### Computed effective electron mass and formation energy across crystals that contain gallium

The table lists the effective electron mass and formation energy of 12 crystals that contain gallium. All values were calculated with PBEsol in Quantum ESPRESSO 7.5.

```
crystal           electron mass (mₑ)  formation energy (eV/atom)
AlGa2P2N (Imm2)                0.110                       -0.45
AlGa2InO6 (Pm)                 0.270                       -2.07
ScGaB2N4 (P-42m)               1.129                       -0.76
AlGa4As4P (Imm2)               0.058                       -0.36
Mg4GaCuO6 (P2/m)               0.571                       -2.18
AlGa9In2N12 (Cm)               0.153                       -0.56
NbGaO4 (C2/m)                  1.728                       -2.40
Al3Ga3InSb7 (Cm)               0.033                       -0.11
Al4GaP4N (Imm2)                0.189                       -0.55
YGa4BN6 (P3m1)                 0.221                       -0.56
Ti2GaCuO6 (R3)                 2.712                       -2.36
Ga4InAs2P3 (R3m)               0.059                       -0.31
```

A higher formation energy usually goes with a smaller effective electron mass in this table. The trend fails for ScGaB2N4 against AlGa2InO6. Formation energy: -0.76 eV/atom and -2.07 eV/atom. Effective electron mass: 1.129 mₑ and 0.270 mₑ. The effective electron mass of ScGaB2N4 is larger despite the higher formation energy. Top of the range in formation energy: Al3Ga3InSb7, -0.11 eV/atom. Bottom: NbGaO4, -2.40 eV/atom. Some of these crystals exist only on paper. Whether all of them can be made is not shown by calculations like these.